We calculated the minimum direct gap, volume per atom and density of 8 crystals of four elements with PW91+U in VASP 6.6.1 and list the results below. The mean atomic mass is not a calculated result but follows directly from the chemical formula.

```json
[
  {"crystal": "MgZnSn2O6", "structure": "R3", "minimum direct gap (eV)": 2.28, "volume per atom (Å³)": 11.563, "density (g/cm³)": 6.076, "mean atomic mass (u)": 42.3},
  {"crystal": "ZnCdSn2O6", "structure": "R3", "minimum direct gap (eV)": 1.35, "volume per atom (Å³)": 12.436, "density (g/cm³)": 6.826, "mean atomic mass (u)": 51.1},
  {"crystal": "SrZnSn2O6", "structure": "R3", "minimum direct gap (eV)": 1.96, "volume per atom (Å³)": 13.105, "density (g/cm³)": 6.163, "mean atomic mass (u)": 48.6},
  {"crystal": "CaZnIN", "structure": "R3m", "minimum direct gap (eV)": 0.29, "volume per atom (Å³)": 19.550, "density (g/cm³)": 5.231, "mean atomic mass (u)": 61.6},
  {"crystal": "MgZnSeS", "structure": "Pmm2", "minimum direct gap (eV)": 2.12, "volume per atom (Å³)": 23.069, "density (g/cm³)": 3.612, "mean atomic mass (u)": 50.2},
  {"crystal": "MgCdSeS", "structure": "Pmm2", "minimum direct gap (eV)": 1.57, "volume per atom (Å³)": 26.292, "density (g/cm³)": 3.912, "mean atomic mass (u)": 61.9},
  {"crystal": "CaZnPI", "structure": "R3m", "minimum direct gap (eV)": 1.85, "volume per atom (Å³)": 28.449, "density (g/cm³)": 3.843, "mean atomic mass (u)": 65.8},
  {"crystal": "CaZnAsI", "structure": "R3m", "minimum direct gap (eV)": 1.25, "volume per atom (Å³)": 30.867, "density (g/cm³)": 4.133, "mean atomic mass (u)": 76.8}
]
```

At the top of the minimum direct gap scale stands MgZnSn2O6 with 2.28 eV, at the bottom CaZnIN with 0.29 eV. The minimum direct gap broadly decreases as the mean atomic mass increases across the table. CaZnPI is an exception: its mean atomic mass is higher than that of ZnCdSn2O6 (65.8 u against 51.1 u), yet its minimum direct gap is larger (1.85 eV against 1.35 eV). Splitting the table into the 3 crystals that contain calcium and the rest gives a mean minimum direct gap of 1.13 eV for the first group and 1.86 eV for the second. Although the mean atomic mass is almost equal for the two crystals (61.6 u for CaZnIN, 61.9 u for MgCdSeS), they differ clearly in minimum direct gap (0.29 eV against 1.57 eV).